The ionisation energy, electron affinity and minimum direct gap given here for 10 films that contain aluminium were obtained by calculation, using SCAN as implemented in VASP 6.6.1. Before these calculations, all structures were relaxed with a different method, r2SCAN.

```
crystal            crystal structure    film  ionisation energy (eV)  electron affinity (eV)  minimum direct gap (eV)
Al3Ga2Sb5(100)                  Imm2   8.7 Å                     4.9                    4.05                    0.870
AlGa2Sb2As(11-20)               P3m1   8.5 Å                     4.9                    4.00                    1.090
Al2GaSb3(11-20)                 P3m1   6.5 Å                     5.0                    4.82                    0.518
AlIn2As2P(010)                  Imm2  18.7 Å                     5.2                    3.96                    1.192
Al6SbAs3P2(010)                   Cm  18.2 Å                     5.3                    3.72                    1.709
GaAlAs2(100)                  Pmn2_1   8.0 Å                     5.4                    4.06                    1.404
Al5AsP4(100)                    Imm2   7.8 Å                     6.0                    4.22                    1.792
AlP(110)                 zinc blende  17.4 Å                     6.0                    4.46                    1.844
Al2SiGeO7(010)                    Cm   3.9 Å                     6.0                    4.25                    1.739
Al2O3(11-20)                     R3m   9.0 Å                     7.0                    2.94                    4.188
```

The mean ionisation energy is 5.0 eV for the 4 crystals that contain antimony and 5.9 eV for all the others. The ionisation energy and the minimum direct gap tend to go together in this table: a higher ionisation energy usually comes with a larger minimum direct gap. Al2GaSb3(11-20) and AlGa2Sb2As(11-20) go against this tendency. The ionisation energy of Al2GaSb3(11-20) (5.0 eV) is higher than that of AlGa2Sb2As(11-20) (4.9 eV), yet its minimum direct gap (0.518 eV) is smaller than the minimum direct gap of AlGa2Sb2As(11-20) (1.090 eV).